The following surface energy, work function and density of states near the Fermi level of 14 films with (001) faces come from calculations I ran in CP2K 2026.2 with PBE.

| crystal | crystal structure | film | surface energy (J/m²) | work function (eV) | DOS within 0.2 eV of the Fermi level (states/eV per atom) |
|---|---|---|---|---|---|
| Hf5CN4(001) | I4/m | 9.1 Å | 1.613 | 2.37 | 0.28 |
| Zr3CN2(001) | I4/mmm | 20.8 Å | 1.176 | 2.47 | 0.26 |
| Hf2TiN3(001) | Immm | 14.2 Å | 2.941 | 3.63 | 0.53 |
| HfC(001) | rock salt | 9.3 Å | 1.782 | 3.97 | 0.14 |
| PtSn4(001) | Ccce | 6.5 Å | 0.564 | 4.11 | 0.53 |
| Ni3Ag2Sn2(001) | C2/m | 10.2 Å | 0.978 | 4.23 | 0.69 |
| Ti3Sn(001) | Cmcm | 4.7 Å | 1.488 | 4.35 | 1.97 |
| TiTa2Si4Ge2(001) | C222 | 6.7 Å | 2.451 | 4.45 | 0.90 |
| NiSi(001) | Pnma | 11.3 Å | 1.935 | 4.47 | 0.41 |
| NiPdSi2(001) | P2_1/m | 11.8 Å | 1.699 | 4.50 | 0.43 |
| WSiGe(001) | C2/m | 6.1 Å | 1.335 | 4.64 | 0.65 |
| PdWSi(001) | Pnma | 11.2 Å | 1.709 | 4.65 | 0.54 |
| Ir(001) | fcc | 7.7 Å | 3.004 | 5.60 | 1.51 |
| HfSnSe4(001) | I4_1/a | 10.3 Å | 0.325 | 5.93 | 0.45 |

There is no evident tendency linking surface energy and density of states near the Fermi level among these entries. Ir(001) has the highest surface energy in the table, at 3.004 J/m², and HfSnSe4(001) the lowest, at 0.325 J/m². I find a mean surface energy of 0.839 J/m² for the 4 crystals that contain tin and of 1.964 J/m² for the remainder.